Listed are 7 crystals that contain sodium. For each, volume per atom, birefringence, minimum optical phonon frequency and effective electron mass were calculated with PBE, using the unnamed plane-wave code.

| crystal | volume per atom (Å³) | birefringence, extraordinary less ordinary index | min. optical phonon at Γ (cm⁻¹) | electron mass (mₑ) |
|---|---|---|---|---|
| Na3VO4 (I-42m) | 15.33 | −0.003 | 136 | 2.341 |
| NaNO3 (R-3c) | 13.19 | −0.221 | 71 | 2.273 |
| Na2MgC2O6 (R-3) | 10.90 | −0.165 | 90 | 1.173 |
| Na3NbSe4 (I-43m) | 26.48 | 0.000 | 59 | 0.917 |
| NaGaF4 (I-4m2) | 14.12 | 0.014 | −63 | 0.619 |
| Na2SnCl6 (Fm-3m) | 27.83 | 0.000 | −80 | 0.461 |
| NaAlO2 (R-3m) | 9.75 | −0.064 | 189 | 0.385 |

Minimum optical phonon frequency: maximum 189 cm⁻¹ for NaAlO2, minimum −80 cm⁻¹ for Na2SnCl6. In most cases, the higher the minimum optical phonon frequency, the smaller the volume per atom. One exception: minimum optical phonon frequency is 136 cm⁻¹ for Na3VO4 and 71 cm⁻¹ for NaNO3, while volume per atom is 15.33 Å³ for Na3VO4 and 13.19 Å³ for NaNO3, so the volume per atom of Na3VO4 is larger despite its higher minimum optical phonon frequency. Mean minimum optical phonon frequency: 122 cm⁻¹ for the 4 crystals that contain oxygen, −28 cm⁻¹ for the rest. Imaginary phonon frequencies are stored as negative values. If a structure has at least one, it is not stable in the form listed.